Computed values for crystals that contain copper: formation energy, volume per atom and density

Collected here are the formation energy, volume per atom and density of 18 crystals that contain copper, as obtained from r2SCAN calculations in the unnamed code. Do not count the mean atomic mass among the results. You can work it out from the formula.

| crystal | structure | mean atomic mass (u) | formation energy (eV/atom) | volume per atom (Å³) | density (g/cm³) |
|---|---|---|---|---|---|
| Y4In3Cu | Im-3m | 95 | -0.50 | 25.39 | 6.244 |
| ZnCu2GeTeSe3 | P1 | 79 | -0.37 | 23.07 | 5.664 |
| InCuSeS | Pm | 72 | -0.60 | 22.83 | 5.263 |
| In7CuAu4 | P-43m | 138 | -0.22 | 22.65 | 10.114 |
| CuAg5Sn6 | R-3 | 110 | 0.09 | 22.45 | 8.108 |
| SrCu2Sb2 | P4/nmm | 92 | -0.51 | 22.42 | 6.788 |
| CaCu2Sn2 | C2/m | 81 | -0.34 | 21.13 | 6.359 |
| In2Cu | P4/mmm | 98 | 0.04 | 21.10 | 7.692 |
| Cu3AuSn4 | C2 | 108 | -0.03 | 19.71 | 9.082 |
| LaCuAuGe2 | I-4m2 | 109 | -0.62 | 19.53 | 9.260 |
| Cu3AgGe4P4S4 | R3m | 53 | -0.25 | 19.42 | 4.494 |
| In3Cu2Au4Pd3 | P3m1 | 132 | -0.03 | 19.26 | 11.341 |
| Zr4Ti4CuAg3 | I4mm | 79 | -0.05 | 18.70 | 6.984 |
| Al8NiCuMo2 | P4/mmm | 44 | -0.27 | 17.30 | 4.239 |
| InCu4Au | F-43m | 94 | -0.03 | 14.03 | 11.167 |
| Al5NiCu4 | Cm | 45 | -0.33 | 13.45 | 5.528 |
| TiCu4Pt | F-43m | 83 | -0.30 | 12.65 | 10.877 |
| LiTa2CuO6 | R-3 | 53 | -2.58 | 10.81 | 8.119 |

There is a trend here. As the mean atomic mass goes up, the density tends to go up too. Expect some exceptions. The trend does not hold for every pair. Compare Y4In3Cu with LiTa2CuO6. The mean atomic mass of Y4In3Cu is 95 u, that of LiTa2CuO6 is 53 u. But the density of Y4In3Cu is lower, at 6.244 g/cm³ against 8.119 g/cm³. Y4In3Cu is less dense than LiTa2CuO6, even though its atoms are heavier. The reason is that they take up more room: 25.39 Å³ per atom against 10.81 Å³. In this table, 5 crystals contain gold. Their mean density is 10.193 g/cm³. The remaining crystals average 6.643 g/cm³.